Computed values for crystals that contain thorium: volume per atom, elastic constant C11 and maximum zone-centre phonon frequency without LO shift

The table lists the volume per atom, elastic constant C11 and maximum zone-centre phonon frequency without LO shift of 7 crystals that contain thorium, calculated with r2SCAN in VASP 6.6.1.

| crystal | structure | volume per atom (Å³) | C11 (GPa) | max. phonon at Γ, no LO shift (cm⁻¹) |
|---|---|---|---|---|
| ThPb3 | Cu3Au type | 29.354 | 78 | 102.43 |
| ThAs | CsCl type | 24.331 | 167 | 132.68 |
| ThP | CsCl type | 22.508 | 198 | 185.75 |
| ThTe | rock salt | 31.561 | 218 | 148.70 |
| ThPt3 | Cu3Au type | 18.778 | 262 | 140.09 |
| ThRh3 | Cu3Au type | 17.311 | 277 | 174.12 |
| ThS | rock salt | 23.424 | 302 | 275.12 |

With 302 GPa, the elastic constant C11 of ThS is the highest in the table. The elastic constant C11 of ThPb3, 78 GPa, is the lowest. As a tendency, a higher elastic constant C11 goes with a higher maximum zone-centre phonon frequency without LO shift. A few crystals may depart from it. An exception can be seen in ThPt3 and ThP. With an elastic constant C11 of 262 GPa against 198 GPa, ThPt3 has the higher elastic constant C11, and still its maximum zone-centre phonon frequency without LO shift is lower: 140.09 cm⁻¹ against 185.75 cm⁻¹ for ThP.